# Point defects in crystals that contain aluminium: maximum atomic spin moment and maximum gap near the Fermi level

SIESTA was used to calculate maximum atomic spin moment and maximum gap near the Fermi level at the revPBE level for 11 point defects in crystals that contain aluminium, and the table reports the values obtained. Prior to these calculations, all structures were relaxed with PBE.

| crystal | crystal structure | defect | max. spin moment of an atom (μB) | max. gap near the Fermi level (eV) |
|---|---|---|---|---|
| ScAlGa2O6 | Cm | Ga vacancy (site 2 of 2), cell of 29 atoms | 0.6 | 2.58 |
| Al2Ga2GeO8 | Cm | Al vacancy (4-fold site), cell of 25 atoms | 0.6 | 2.47 |
| MgAlInO4 | R3m | In vacancy, cell of 27 atoms | 0.6 | 2.46 |
| AlGaIn2O6 | P-6m2 | In vacancy, cell of 29 atoms | 0.4 | 1.68 |
| AlBi3O6 | R3 | Ge-doped, cell of 30 atoms | 0.3 | 1.86 |
| AlN | P6_3/mmc | N interstitial, cell of 49 atoms | 0.3 | 2.58 |
| Sc2AlGaO6 | R3 | Ge-doped, cell of 40 atoms | 0.3 | 2.91 |
| YAl2GaN4 | P3m1 | N vacancy (next to 1 Al), cell of 31 atoms | 0.2 | 0.90 |
| Al2GaN3 | Immm | N vacancy (site 2 of 2), cell of 29 atoms | 0.2 | 2.09 |
| Al3GaO6 | R3 | Hg-doped, cell of 40 atoms | 0.1 | 3.34 |
| AlGa2InO6 | R3 | Hg-doped, cell of 40 atoms | 0.1 | 1.57 |

Sorting the entries by maximum atomic spin moment does not produce any recognizable order in maximum gap near the Fermi level.